Calculated density and mean nearest-neighbour distance of crystals that contain titanium

The table lists the density and mean nearest-neighbour distance of 17 crystals that contain titanium, calculated with MACE-MPA-0 in MACE. The mean atomic mass is determined by the formula and requires no calculation.

```
crystal        structure  density (g/cm³)  mean atomic mass (u)  mean nearest-neighbour distance (Å)
Ti2RuMo           P4/mmm              8.0                    73                                 2.70
TiInNi2          Heusler              8.1                    70                                 2.65
Zr3HfTi4Si8         Pmm2              5.5                    54                                 2.65
Ti2MoSi6            C222              4.8                    40                                 2.55
TiFe2           P6_3/mmc              6.8                    53                                 2.50
Sr4ZrHfTi2O12     I4/mmm              5.6                    45                                 2.16
TiTaC              P-3m1              9.9                    80                                 2.15
ZrTiGe2O6          Fm-3m              4.8                    38                                 2.14
Ti2MoN3            P-3m1              6.6                    39                                 2.11
Li2TiPbO4          I-4m2              5.4                    42                                 2.10
CaTiN2             I-42d              3.3                    29                                 2.06
Ti2NiCN2            P3m1              5.8                    32                                 2.05
Ti2Sn3O10        P-42_1m              5.7                    41                                 2.01
KScTi2O6            Amm2              3.7                    28                                 1.97
TiO2            P4_2/nmc              4.2                    27                                 1.88
Ti3SiO8             Cmmm              4.2                    25                                 1.87
TiSiO4                C2              2.1                    23                                 1.71
```

The highest and lowest values of the density are those of TiTaC (9.9 g/cm³) and TiSiO4 (2.1 g/cm³). The table shows a tendency for the density to rise with the mean atomic mass.

Zr3HfTi4Si8 and Ti2MoN3 are one exception. Zr3HfTi4Si8 has the higher mean atomic mass of the two, 54 u compared with 39 u, while its density, 5.5 g/cm³, is lower than that of Ti2MoN3, 6.6 g/cm³. Ti2MoN3 has the lighter atoms, yet Zr3HfTi4Si8 is less dense. The reason is the larger volume per atom of Zr3HfTi4Si8, 16.4 Å³ as against 9.8 Å³. The 8 crystals in the table that contain oxygen differ in mean density from the others: 4.5 g/cm³ compared with 6.5 g/cm³.